For this report I calculated the defect formation energy and density of states near the Fermi level of 11 tantalum vacancies in crystals that contain silicon, using PBE in GPAW, and the results are gathered in the table below.

| crystal | crystal structure | defect | defect formation energy (eV) | DOS within 0.4 eV of the Fermi level (states/eV per atom) |
|---|---|---|---|---|
| Ta2Si | antifluorite | Ta vacancy, cell of 23 atoms | 0.95 | 0.64 |
| Ti2TaNbSi4 | Pmmm | Ta vacancy, cell of 31 atoms | 1.46 | 0.60 |
| ZrTa3Si2 | Pmc2_1 | Ta vacancy (next to 4 Si, 7 Ta and 4 Zr), cell of 23 atoms | 3.12 | 0.57 |
| Ta10Si3Ge3 | Fmm2 | Ta vacancy (next to 2 Ge, 3 Si and 6 Ta), cell of 31 atoms | 2.62 | 0.37 |
| TiTa2Si4Ge2 | C2 | Ta vacancy, cell of 26 atoms | 3.30 | 0.34 |
| Ta3SiGe5 | C2 | Ta vacancy (next to 9 Ge and 1 Si), cell of 26 atoms | 2.23 | 0.34 |
| Ta3Si5Ge | C2 | Ta vacancy (10-fold site), cell of 26 atoms | 3.01 | 0.30 |
| TaSi2 | P6_222 | Ta vacancy, cell of 26 atoms | 1.95 | 0.30 |
| TaSiAs | P4/nmm | Ta vacancy, cell of 23 atoms | 3.12 | 0.27 |
| Ta3NbSi4C8 | P3m1 | Ta vacancy (site 1 of 3), cell of 47 atoms | 4.20 | 0.26 |
| TiTaSiC3 | Imm2 | Ta vacancy, cell of 29 atoms | 4.01 | 0.16 |

The Ta vacancy in Ta2Si comes out with the highest density of states near the Fermi level in the table, 0.64 states/eV per atom, whilst the Ta vacancy in TiTaSiC3 has the lowest density of states near the Fermi level, 0.16 states/eV per atom. On the whole, crystals with a higher defect formation energy have a lower density of states near the Fermi level, although the pattern is not perfect. One exception concerns the Ta vacancy in ZrTa3Si2 and the Ta vacancy in TaSi2. The defect formation energy is higher for the Ta vacancy in ZrTa3Si2 (3.12 eV) than for the Ta vacancy in TaSi2 (1.95 eV), while the density of states near the Fermi level of the Ta vacancy in ZrTa3Si2, at 0.57 states/eV per atom, is higher than that of the Ta vacancy in TaSi2, at 0.30 states/eV per atom. In these results the defects are neutral, and the energies correspond to atoms being exchanged with the pure elements.